Crystals that contain oxygen, calculated band gap and mean nearest-neighbour distance

The band gap and mean nearest-neighbour distance of 11 crystals that contain oxygen were calculated with r2SCAN in the unnamed plane-wave code and are listed below.

\begin{tabular}{lrrr}
\hline
crystal & structure & band gap (eV) & mean nearest-neighbour distance (Å) \\
\hline
TiNbO4 & Cmmm & 0.00 & 1.9856 \\
Te3SeO12 & P4/m & 0.21 & 1.8437 \\
KScHf2O6 & P4/mmm & 2.13 & 2.1721 \\
Ba2ZrRuO6 & Fm-3m & 0.00 & 2.1918 \\
KNbO3 & C2/m & 3.91 & 2.0913 \\
MoO3 & Cmcm & 1.87 & 1.7646 \\
NaCuRe2O8 & I-4 & 2.08 & 1.7980 \\
LaYO3 & R32 & 4.41 & 2.3095 \\
ScZnInO4 & R3m & 2.32 & 2.0292 \\
Ge2CO6 & C2 & 4.55 & 1.5403 \\
GaAgO2 & R-3m & 1.10 & 2.0204 \\
\hline
\end{tabular}

The mean nearest-neighbour distance is largest for LaYO3 (2.3095 Å) and smallest for Ge2CO6 (1.5403 Å). No clear link between band gap and mean nearest-neighbour distance is visible here.